Minimum optical phonon frequency and mean nearest-neighbour distance calculated for crystals of three elements

Using UPET, we computed the minimum optical phonon frequency and mean nearest-neighbour distance of 7 crystals of three elements at the PET-OMat-S level. The results are listed in the table.

```
crystal           min. optical phonon at Γ (cm⁻¹)  mean nearest-neighbour distance (Å)
LiGaO2 (R-3m)                               177.1                                 2.06
MgZr11Si8 (P4/m)                            107.6                                 2.64
CoOsSb4 (P2/m)                               89.8                                 2.58
SrSnO3 (Imma)                                68.1                                 2.17
CaGeP2 (P3m1)                                50.0                                 2.42
Si3Sn2C3 (Pm)                                28.7                                 1.94
TiTaSi2 (Cmmm)                              -31.8                                 2.58
```

With a minimum optical phonon frequency of 177.1 cm⁻¹, LiGaO2 stands at the upper end of the range, while TiTaSi2, at -31.8 cm⁻¹, marks the lower end. Within this set, the minimum optical phonon frequency and the mean nearest-neighbour distance show no clear relation to each other. A mean minimum optical phonon frequency of 34.8 cm⁻¹ is found for the 3 crystals that contain silicon, and one of 96.2 cm⁻¹ for all others. Where the table lists a negative phonon frequency, the mode in question is imaginary, and the structure therefore cannot be stable in the form considered.